## Calculated values of density of states near the Fermi level and change in volume per atom for point defects in crystals that contain sulfur

The table lists 13 point defects in crystals that contain sulfur together with their density of states near the Fermi level and change in volume per atom, calculated with r2SCAN+rVV10 in VASP.

```
crystal    crystal structure                      defect  DOS within 0.4 eV of the Fermi level (states/eV per atom)  change in volume (%)
Pt2Se3S                 P3m1                    8.33% Br                                                       0.29                   0.4
ZrMoS4                 P-6m2  As-doped, cell of 24 atoms                                                       0.22                   0.1
Na2TiCuS4              P-6m2                      25% Cl                                                       0.32                   2.2
VPtS4                  P-3m1  Sb-doped, cell of 24 atoms                                                       0.45                   1.1
NbWS4                  P-6m2                       25% P                                                       0.14                  -0.9
NbW3S8                  Imm2                    12.5% Cl                                                       0.01                   0.4
TiMoTe2S2              P-6m2  In-doped, cell of 24 atoms                                                       0.57                   4.4
PtSeS                   P3m1                     8.33% N                                                       0.13                  -3.5
TiMo3S8                P-6m2                    8.33% Nb                                                       0.20                   0.3
TiMoSe2S2               P3m1  As-doped, cell of 24 atoms                                                       0.35                   0.0
WSnSe2S2                P3m1  Mo-doped, cell of 24 atoms                                                       0.15                   0.0
TaS2                    R-3m   I-doped, cell of 24 atoms                                                       0.48                   4.6
TaWSe2S2                P3m1                       25% P                                                       0.23                  -3.3
```

Crystals with a higher density of states near the Fermi level tend to have a larger change in volume per atom as well. An exception is TaWSe2S2 with 25% P compared with NbW3S8 with 12.5% Cl. Although TaWSe2S2 with 25% P has the higher density of states near the Fermi level, 0.23 states/eV per atom against 0.01 states/eV per atom, its change in volume per atom of -3.3 % is smaller than the 0.4 % of NbW3S8 with 12.5% Cl.